In the unnamed code, with r2SCAN+D3(BJ), the substitution energy, density of states near the Fermi level and distance to the site's neighbours were calculated for 9 chlorine-doped crystals, and the table reports the results.

| crystal | crystal structure | defect | substitution energy (eV) | DOS within 0.4 eV of the Fermi level (states/eV per atom) | mean distance to neighbours (Å) |
|---|---|---|---|---|---|
| Hf4TaTe4S6 | P-3m1 | Cl-doped, cell of 60 atoms | -1.329 | 0.339 | 2.638 |
| Hf2TeSeS2 | P3m1 | Cl-doped, cell of 24 atoms | -1.283 | 0.276 | 2.644 |
| CaCu2O3 | Pmmn | Cl-doped, cell of 48 atoms | 2.018 | 0.260 | 2.127 |
| BaSrTa2O6 | P4/mmm | Cl-doped, cell of 40 atoms | 5.239 | 0.251 | 2.327 |
| AlMoB | Cmcm | Cl-doped, cell of 30 atoms | 6.628 | 0.245 | 2.161 |
| TiS | WC type | Cl-doped, cell of 54 atoms | 1.431 | 0.272 | 2.503 |
| PtTeS | P-3m1 | Cl-doped, cell of 24 atoms | -0.302 | 0.307 | 2.637 |
| TaSe2 | P6_3/mmc | Cl-doped, cell of 36 atoms | -0.670 | 0.554 | 2.646 |
| TiTaMo2S8 | Pmm2 | Cl-doped, cell of 48 atoms | -1.049 | 0.421 | 2.501 |

- The highest density of states near the Fermi level in the table belongs to Cl-doped TaSe2 (0.554 states/eV per atom), the lowest to Cl-doped AlMoB (0.245 states/eV per atom).
- Taken over the whole table, a lower density of states near the Fermi level is mostly found together with a higher substitution energy.
- With a substitution energy of -0.670 eV, Cl-doped TaSe2 exceeds Cl-doped Hf4TaTe4S6 (-1.329 eV) in this respect, yet the density of states near the Fermi level of Cl-doped TaSe2, 0.554 states/eV per atom, is higher than that of Cl-doped Hf4TaTe4S6, 0.339 states/eV per atom.
- Of the entries, 4 contain tantalum, and their mean density of states near the Fermi level is 0.391 states/eV per atom, compared with 0.272 states/eV per atom for the remaining crystals.

All defects are taken as neutral, with energies referred to atoms exchanged with the pure elements.